# Outward shift of the neighbours and maximum shift of a host atom of point defects in crystals that contain zinc

Here are 13 point defects in crystals that contain zinc, each with its outward shift of the neighbours and maximum shift of a host atom. The numbers come from calculations with Stillinger-Weber, run in LAMMPS.

```json
[
  {"crystal": "Zn3CdHg2Te6", "crystal structure": "P3m1", "defect": "Hg vacancy (site 1 of 2), cell of 35 atoms", "mean outward shift of neighbours (Å)": -0.559, "max. shift of a host atom (Å)": 0.64},
  {"crystal": "Zn2TeSe", "crystal structure": "P-4m2", "defect": "Te-on-Se antisite, cell of 32 atoms", "mean outward shift of neighbours (Å)": 0.132, "max. shift of a host atom (Å)": 0.13},
  {"crystal": "Zn3HgS4", "crystal structure": "P-4m2", "defect": "Hg-on-Zn antisite (site 1 of 2), +1.2% biaxial strain in the (001) plane, cell of 32 atoms", "mean outward shift of neighbours (Å)": 0.141, "max. shift of a host atom (Å)": 0.15},
  {"crystal": "Zn2CdSe3", "crystal structure": "P3m1", "defect": "Cd-on-Zn antisite (site 4 of 4), cell of 48 atoms", "mean outward shift of neighbours (Å)": 0.110, "max. shift of a host atom (Å)": 0.14},
  {"crystal": "ZnS", "crystal structure": "wurtzite", "defect": "S vacancy, cell of 35 atoms", "mean outward shift of neighbours (Å)": -0.056, "max. shift of a host atom (Å)": 0.07},
  {"crystal": "Zn3Cd3TeSe3S2", "crystal structure": "P31m", "defect": "Te-on-Se antisite, cell of 36 atoms", "mean outward shift of neighbours (Å)": 0.124, "max. shift of a host atom (Å)": 0.13},
  {"crystal": "ZnSe", "crystal structure": "wurtzite", "defect": "Zn-on-Se antisite, cell of 36 atoms", "mean outward shift of neighbours (Å)": 0.061, "max. shift of a host atom (Å)": 0.06},
  {"crystal": "Zn3Hg2Se3S2", "crystal structure": "R3m", "defect": "Hg vacancy (next to 1 S and 3 Se), cell of 29 atoms", "mean outward shift of neighbours (Å)": -0.313, "max. shift of a host atom (Å)": 0.44},
  {"crystal": "Zn2SeS", "crystal structure": "P3m1", "defect": "S-on-Se antisite (site 2 of 2), cell of 32 atoms", "mean outward shift of neighbours (Å)": -0.067, "max. shift of a host atom (Å)": 0.07},
  {"crystal": "Zn6Te2Se3S", "crystal structure": "P3m1", "defect": "Zn vacancy (site 5 of 6), cell of 35 atoms", "mean outward shift of neighbours (Å)": 0.158, "max. shift of a host atom (Å)": 0.19},
  {"crystal": "Zn3Te2Se", "crystal structure": "I-4m2", "defect": "Te-on-Se antisite, cell of 30 atoms", "mean outward shift of neighbours (Å)": 0.132, "max. shift of a host atom (Å)": 0.13},
  {"crystal": "Zn3Cd3SeS5", "crystal structure": "P3m1", "defect": "Zn-on-Cd antisite (site 3 of 3), cell of 36 atoms", "mean outward shift of neighbours (Å)": -0.123, "max. shift of a host atom (Å)": 0.14},
  {"crystal": "ZnCd2SeS2", "crystal structure": "P3m1", "defect": "Cd vacancy (site 1 of 4), cell of 35 atoms", "mean outward shift of neighbours (Å)": -0.008, "max. shift of a host atom (Å)": 0.06}
]
```

The outward shift of the neighbours spans a range from -0.559 Å for the Hg vacancy in Zn3CdHg2Te6 to 0.158 Å for the Zn vacancy in Zn6Te2Se3S. There is no clear link between the outward shift of the neighbours and the maximum shift of a host atom in these crystals. Crystals that contain mercury number 3 here. They have a mean outward shift of the neighbours of -0.244 Å, while the others have one of 0.046 Å.